**Computed mean nearest-neighbour distance and electron affinity for films that contain tellurium**

The following table gives mean nearest-neighbour distance and electron affinity for 17 films that contain tellurium. The values were obtained from PBEsol calculations performed with VASP.

```
crystal          crystal structure                    film  mean nearest-neighbour distance (Å)  electron affinity (eV)
NiTeSe(11-20)                 P3m1                   3.7 Å                                2.342                   4.323
Zn2TeS(11-20)                  R3m                   8.1 Å                                2.358                   3.619
TiRuTe(110)           half-Heusler                   4.3 Å                                2.374                   3.955
BeTe(110)              zinc blende                   6.0 Å                                2.382                   4.397
Mg4TeSe3(010)                   Cm                   6.5 Å                                2.548                   3.298
Cd3Te2S(10-10)                   –  12 Å, S at the surface                                2.639                   4.502
HgZnTe2(11-20)                 R3m                   6.7 Å                                2.643                   4.003
Hg5Te3S2(110)                    –  12 Å, S at the surface                                2.660                   5.135
Li2Te(111)            antifluorite                   7.4 Å                                2.738                   1.677
Sb4Te5Se(010)                   Cm                   8.5 Å                                2.754                   4.098
TlMo3Te3(0001)              P6_3/m                   9.1 Å                                2.760                   4.367
CdSnTe2(11-20)                R-3m                   8.7 Å                                2.855                   4.390
GaIn3Te4(100)                I-42m                  12.4 Å                                2.858                   4.620
InTe(101)                   I4/mcm                   5.4 Å                                2.883                   4.133
Pb2TeS(110)                 P4/mmm                  12.6 Å                                2.888                   4.004
Pb3Te2Se(10-10)              P-3m1                   3.9 Å                                2.899                   4.086
SnTe(001)                rock salt                  15.7 Å                                3.026                   3.901
```

Comparing mean nearest-neighbour distance with electron affinity across the table reveals no clear trend. A close agreement in mean nearest-neighbour distance between Li2Te(111) (2.738 Å) and Sb4Te5Se(010) (2.754 Å) is not reflected in their electron affinity, which is 1.677 eV for Li2Te(111) and 4.098 eV for Sb4Te5Se(010).